### Mean nearest-neighbour distance and formation energy across crystals of space group R3m that contain phosphorus

Using UPET 0.3.1 with PET-OMAD-S, the mean nearest-neighbour distance and formation energy were calculated for 13 crystals of space group R3m that contain phosphorus, and the results are collected below.

| crystal | mean nearest-neighbour distance (Å) | formation energy (eV/atom) |
|---|---|---|
| AlB3As2P2 | 2.036 | -0.137 |
| Al3Ga4P7 | 2.359 | -0.472 |
| AlGaAsP | 2.383 | -0.409 |
| AlInP2 | 2.408 | -0.362 |
| Ga3In2As2P3 | 2.424 | -0.263 |
| GaTlAsP | 2.439 | -0.049 |
| CdSiSbP | 2.462 | 0.216 |
| CdGeSbP | 2.524 | 0.193 |
| CdSnAsP | 2.561 | 0.008 |
| Ga3InBi3P | 2.562 | 0.018 |
| CdSnSbP | 2.620 | 0.107 |
| CdPbSbP | 2.641 | 0.232 |
| In8Sb3As4P | 2.649 | -0.127 |

In general, the mean nearest-neighbour distance is larger where the formation energy is higher, although the trend is not strict. The tendency does not hold for CdSiSbP compared with In8Sb3As4P. Although the formation energy of CdSiSbP is higher, 0.216 eV/atom as opposed to -0.127 eV/atom, its mean nearest-neighbour distance of 2.462 Å is smaller than the 2.649 Å of In8Sb3As4P. Among the crystals listed, In8Sb3As4P has the largest mean nearest-neighbour distance (2.649 Å) and AlB3As2P2 the smallest (2.036 Å). The mean nearest-neighbour distance increases monotonically along the series CdSiSbP 2.462 Å, CdGeSbP 2.524 Å, CdSnSbP 2.620 Å, CdPbSbP 2.641 Å, in which only one element changes down its group.